Here are 15 crystals of two elements with their volume per atom and formation energy. Every value comes from a PET-OMat-S calculation run in UPET.

```
crystal    structure  volume per atom (Å³)  formation energy (eV/atom)
ZnSn            Pbca                 24.06                        0.09
MnPb           P2_13                 21.38                        0.44
GeSn            Fmmm                 24.17                        0.13
CaPb          P4/mmm                 30.18                       -0.53
Si4C             R3m                 16.06                        0.25
HfAl         WC type                 19.63                       -0.21
Nb3W            P2/m                 17.65                        0.00
V2Al5         P4/mbm                 15.76                       -0.22
Be3Ni     Cu3Au type                  8.43                       -0.29
ZrNb2    cubic Laves                 20.37                        0.04
In4Ni         I4/mmm                 22.85                        0.00
SnS             Pnma                 25.65                       -0.46
TiAl          P4/nmm                 16.62                       -0.19
GaNi       CsCl type                 12.35                       -0.35
FeCo4           C2/m                 11.04                        0.02
```

Sorting the crystals by volume per atom does not bring any clear order to their formation energies.